Crystals of space group Cm: calculated transverse speed of sound, shear modulus and longitudinal speed of sound

The transverse speed of sound, shear modulus and longitudinal speed of sound shown here for 15 crystals of space group Cm were obtained by calculation, with Stillinger-Weber as the method and LAMMPS as the program.

```
crystal        transverse speed of sound (km/s)  shear modulus (GPa)  longitudinal speed of sound (km/s)
Hg4Te3Se                                  1.368                 15.2                                2.82
Hg7Te5Se2                                 1.373                 15.4                                2.83
Hg4TeSe2S                                 1.492                 18.1                                3.06
Cd2Hg2Te3Se                               1.624                 18.4                                3.15
ZnCdHg4Te3Se3                             1.604                 19.1                                3.19
Cd3HgTe3Se                                1.772                 20.2                                3.34
ZnCdTe2                                   1.869                 20.2                                3.59
ZnCd6Te6Se                                1.907                 21.2                                3.55
Zn3HgTe3Se                                1.839                 21.4                                3.66
ZnHgSe2                                   1.795                 22.4                                3.57
ZnCd4HgTe3Se3                             1.949                 23.5                                3.64
Zn3CdHg2Se6                               1.998                 25.9                                3.83
Zn3HgTe2Se2                               2.033                 26.0                                4.00
Zn4Te3S                                   2.305                 28.6                                4.62
CdHgS2                                    2.268                 32.2                                4.15
```

The transverse speed of sound spans from 1.368 km/s for Hg4Te3Se up to 2.305 km/s for Zn4Te3S. There is a tendency here: where the transverse speed of sound is higher, the longitudinal speed of sound is mostly higher as well.

One exception is ZnCd6Te6Se compared with Zn3HgTe3Se. Although the transverse speed of sound of ZnCd6Te6Se is higher, at 1.907 km/s against 1.839 km/s, its longitudinal speed of sound of 3.55 km/s is lower than the 3.66 km/s of Zn3HgTe3Se. The 12 crystals that contain selenium have a mean transverse speed of sound of 1.730 km/s, the others one of 2.147 km/s.